## Calculated static permittivity, electronic permittivity, birefringence and effective electron mass in crystals of space group R3m that contain oxygen

This table covers 6 crystals of space group R3m that contain oxygen. For each crystal it gives static permittivity, electronic permittivity, birefringence and effective electron mass, as calculated with PBEsol in VASP.

| crystal | static relative permittivity | electronic relative permittivity | birefringence, extraordinary less ordinary index | electron mass (mₑ) |
|---|---|---|---|---|
| ScInO3 | 15.6 | 4.7 | -0.04 | 0.29 |
| MgGaInO4 | 9.9 | 4.0 | -0.05 | 0.24 |
| ScGaO3 | 36.0 | 4.8 | -0.10 | 0.28 |
| Cs2CdSeSO6 | 8.4 | 3.3 | -0.14 | 0.62 |
| MgTiO3 | 163.3 | 5.1 | -0.15 | 0.43 |
| CsNO3 | 4.7 | 2.3 | -0.19 | 2.56 |

The effective electron mass ranges from 0.24 mₑ for MgGaInO4 to 2.56 mₑ for CsNO3. The effective electron mass and the birefringence tend to move in opposite directions in this table. The tendency fails for ScInO3 and MgGaInO4. The effective electron mass is 0.29 mₑ for ScInO3 and 0.24 mₑ for MgGaInO4. The birefringence is -0.04 for ScInO3 and -0.05 for MgGaInO4, so that of ScInO3 is higher.